Computed values of maximum gap near the Fermi level and maximum atomic spin moment for point defects in crystals that contain yttrium

For 10 point defects in crystals that contain yttrium, the table gives the maximum gap near the Fermi level and maximum atomic spin moment as calculated with r2SCAN in the unnamed plane-wave code. The structures entering these calculations are those obtained earlier by relaxation with PBEsol.

```
crystal	crystal structure	defect	max. gap near the Fermi level (eV)	max. spin moment of an atom (μB)
La5YO9	Cm	F-doped, cell of 30 atoms	3.5	0.03
LuYSi2O7	C2	Si vacancy, cell of 32 atoms	3.5	0.89
Y6AlInN8	C2/m	12.5% C	0.3	0.51
YAlIn2O6	R3	25% Ce	3.0	0.83
Y2TaNbO8	C2	Y vacancy (site 1 of 2), cell of 23 atoms	2.9	0.57
YSc2InO6	R3	In interstitial, cell of 41 atoms	1.4	0.08
LuYCl6	–	Te-doped, sheet, cell of 32 atoms	2.6	0.52
YNbO4	P2/c	F interstitial, cell of 25 atoms	3.8	0.16
LaLuY2O6	Pm	Sr-doped, cell of 30 atoms	4.1	0.45
YScSiO5	C2	middle pair of F dopants, cell of 32 atoms	4.5	0.25
```

The maximum gap near the Fermi level ranges from 0.3 eV for Y6AlInN8 with 12.5% C to 4.5 eV for YScSiO5 (middle pair of F dopants). No tendency connects the maximum gap near the Fermi level with the maximum atomic spin moment among these crystals. Averaged over the 3 crystals that contain indium, the maximum gap near the Fermi level is 1.6 eV. Over the remaining crystals it is 3.6 eV.